## Results: net spin moment per atom and minimum optical phonon frequency of crystals of space group I4/mmm that contain nickel

The table below lists the net spin moment per atom and minimum optical phonon frequency of 11 crystals of space group I4/mmm that contain nickel, all calculated with PBEsol in the unnamed plane-wave code.

```json
[
  {"crystal": "Fe2NiPt5", "net moment per atom (μB)": 1.12, "min. optical phonon at Γ (cm⁻¹)": 60.93},
  {"crystal": "Ba2NiCu2Se2O2", "net moment per atom (μB)": 0.06, "min. optical phonon at Γ (cm⁻¹)": 63.69},
  {"crystal": "Al2Ni5Pd", "net moment per atom (μB)": 0.17, "min. optical phonon at Γ (cm⁻¹)": 102.25},
  {"crystal": "Al2FeNi5", "net moment per atom (μB)": 0.48, "min. optical phonon at Γ (cm⁻¹)": 110.03},
  {"crystal": "MnCo5Ni2", "net moment per atom (μB)": 1.41, "min. optical phonon at Γ (cm⁻¹)": 125.71},
  {"crystal": "Al2CoNi5", "net moment per atom (μB)": 0.32, "min. optical phonon at Γ (cm⁻¹)": 130.39},
  {"crystal": "Ni2Pt", "net moment per atom (μB)": 0.53, "min. optical phonon at Γ (cm⁻¹)": 142.77},
  {"crystal": "NiAgRh2", "net moment per atom (μB)": 0.34, "min. optical phonon at Γ (cm⁻¹)": 152.95},
  {"crystal": "AlNi7", "net moment per atom (μB)": 0.32, "min. optical phonon at Γ (cm⁻¹)": 156.44},
  {"crystal": "NiCu2Ru", "net moment per atom (μB)": 0.45, "min. optical phonon at Γ (cm⁻¹)": 171.15},
  {"crystal": "FeCo4Ni4", "net moment per atom (μB)": 1.29, "min. optical phonon at Γ (cm⁻¹)": 183.32}
]
```

Across these crystals, the net spin moment per atom and the minimum optical phonon frequency do not appear to be related in any obvious way. The minimum optical phonon frequency ranges from 60.93 cm⁻¹ for Fe2NiPt5 up to 183.32 cm⁻¹ for FeCo4Ni4.